# Density of states near the Fermi level and work function of films with (101) faces

The table lists the density of states near the Fermi level and work function of 9 films with (101) faces, calculated with PW91 in VASP. We use crystal structures that PBE relaxed beforehand.

```
crystal         crystal structure                    film  DOS within 0.2 eV of the Fermi level (states/eV per atom)  work function (eV)
Ba2YCu3O6(101)             P4/mmm                   3.7 Å                                                       1.04               4.056
Ta2Si(101)                 I4/mcm                   9.8 Å                                                       0.85               4.023
CuO(101)                 P4_2/mmc                   7.7 Å                                                       0.72               5.501
MoN(101)                        –  8 Å, Mo at the surface                                                       0.68               4.410
WMo2N3(101)                     –   8 Å, W at the surface                                                       0.63               5.043
SiGePb4(101)               P4/mmm                   8.3 Å                                                       0.60               3.758
In2Ag(101)                 I4/mcm                   6.7 Å                                                       0.51               4.025
AgAu(101)                  P4/mmm                  12.0 Å                                                       0.29               4.821
CoNiSi4(101)               P4/mmm                  12.4 Å                                                       0.27               4.950
```

Of all entries, CuO(101) has the largest work function, at 5.501 eV, and SiGePb4(101) the smallest work function, at 3.758 eV. The data give no clear link between the density of states near the Fermi level and the work function. With 4.023 eV and 4.025 eV, Ta2Si(101) and In2Ag(101) almost match in work function, yet they reach a density of states near the Fermi level of 0.85 states/eV per atom and 0.51 states/eV per atom.